**The Poisson's ratio, density and bulk modulus of crystals of space group P-6m2 that contain oxygen**

Below you will find 9 crystals of space group P-6m2 that contain oxygen. Their Poisson's ratio, density and bulk modulus were calculated with SevenNet-0, and SevenNet was the program used.

| crystal | Poisson's ratio | density (g/cm³) | bulk modulus (GPa) |
|---|---|---|---|
| ZnCd2O3 | 0.398 | 6.3 | 113 |
| AlAu2PbO4 | 0.403 | 10.1 | 137 |
| La2ScGaO6 | 0.350 | 5.5 | 141 |
| La2ScFeO6 | 0.355 | 5.3 | 138 |
| ScAlBi2O6 | 0.379 | 6.9 | 151 |
| LuSc2AlO6 | 0.321 | 5.3 | 166 |
| Mg5HgO6 | 0.361 | 4.5 | 116 |
| GaInBi2O6 | 0.374 | 7.8 | 139 |
| RbCaCO3F | 0.295 | 3.1 | 49 |

The highest density belongs to AlAu2PbO4, at 10.1 g/cm³. At the other end sits RbCaCO3F, whose density of 3.1 g/cm³ is the lowest in the table. As a general pattern, the density tends to be higher where the Poisson's ratio is higher. Some crystals may not follow it. Looking closely, ZnCd2O3 and GaInBi2O6 do not fit the pattern. The Poisson's ratio is 0.398 for ZnCd2O3 and 0.374 for GaInBi2O6, while the density is 6.3 g/cm³ for ZnCd2O3 and 7.8 g/cm³ for GaInBi2O6, so the density of ZnCd2O3 is lower. Here is another way to group the data. Taking only the 3 crystals that contain aluminium, the mean density is 7.4 g/cm³. All the others give 5.4 g/cm³.

These results do not tell us which of the crystals can be made. Some of them have only ever existed on paper.